Below you will find Fermi velocity and mean nearest-neighbour distance of 10 crystals of three elements. The numbers come from LDA calculations run in the unnamed plane-wave code. The mean atomic mass column is worked out from the formula and is not an output of the calculations.

```
crystal  structure  mean Fermi velocity (×10⁵ m/s)  mean atomic mass (u)  mean nearest-neighbour distance (Å)
VWN2          P3m1                             2.0                  65.7                               1.8723
Cu2SeO          C2                             4.8                  55.5                               2.0359
Mo2GeC        P3m1                             1.6                  69.1                               2.2568
FeCoNi        Imm2                             2.3                  57.8                               2.4004
CoNiCu2       P4mm                             3.4                  61.2                               2.4127
FeCo2Pt       C2/m                             2.7                  92.2                               2.4744
TiTaRu2       P2/m                             4.9                 107.7                               2.6021
TaSiGe        I4mm                             7.9                  93.9                               2.6902
Au2BrCl       R-3m                             4.3                 127.3                               2.7174
NaAlTe2       Amm2                             6.4                  76.3                               2.7424
```

For Fermi velocity, the range runs from 1.6 ×10⁵ m/s for Mo2GeC up to 7.9 ×10⁵ m/s for TaSiGe. In most cases a higher Fermi velocity goes along with a larger mean nearest-neighbour distance. The trend breaks for Cu2SeO and FeCo2Pt. With 4.8 ×10⁵ m/s against 2.7 ×10⁵ m/s, the Fermi velocity of Cu2SeO is higher, while its mean nearest-neighbour distance of 2.0359 Å is smaller than the 2.4744 Å of FeCo2Pt. If we split the table, the 3 crystals that contain cobalt come to 2.8 ×10⁵ m/s on average for Fermi velocity, and the remaining ones to 4.6 ×10⁵ m/s.